**Results for crystals that contain nickel: density of states near the Fermi level, mean nearest-neighbour distance, formation energy and density**

For 12 crystals that contain nickel, the density of states near the Fermi level, mean nearest-neighbour distance, formation energy and density were calculated in CP2K 2026.2 at the LDA level and are listed in the table.

| crystal | structure | DOS within 0.2 eV of the Fermi level (states/eV per atom) | mean nearest-neighbour distance (Å) | formation energy (eV/atom) | density (g/cm³) |
|---|---|---|---|---|---|
| Al2NiCu | P4/mmm | 0.2 | 2.47 | -0.4858 | 6.19 |
| NiSi | Pmmn | 0.3 | 2.30 | -0.4846 | 6.57 |
| Ni2SiGe | P2_1/m | 0.3 | 2.26 | -0.4230 | 7.50 |
| NiHS2 | Cmcm | 0.3 | 1.91 | -0.4046 | 3.83 |
| Al4CoNi | R-3m | 0.5 | 2.40 | -0.3787 | 4.38 |
| Al2Ni3Cu3 | Pmm2 | 0.5 | 2.48 | -0.3533 | 7.91 |
| Mg3Ni4Si3 | Pm | 0.3 | 2.35 | -0.3512 | 4.75 |
| MgNiPI | Pmm2 | 0.7 | 2.33 | -0.2562 | 4.26 |
| Ni3Si5Bi | P3m1 | 0.3 | 2.31 | -0.2431 | 6.60 |
| CoNiMo2 | Pmmm | 0.8 | 2.58 | 0.0094 | 10.41 |
| NiI | rock salt | 0.7 | 2.67 | 0.0783 | 8.14 |
| NiCu2Ag3Bi2 | R3m | 0.3 | 2.69 | 0.2612 | 11.29 |

The density and the mean nearest-neighbour distance tend to rise together: where the density is higher, the mean nearest-neighbour distance is usually larger. Compare Ni2SiGe and Al4CoNi: the density of Ni2SiGe is higher (7.50 g/cm³ against 4.38 g/cm³), while its mean nearest-neighbour distance of 2.26 Å is smaller than the 2.40 Å of Al4CoNi. Across the table the density ranges from 3.83 g/cm³ for NiHS2 to 11.29 g/cm³ for NiCu2Ag3Bi2.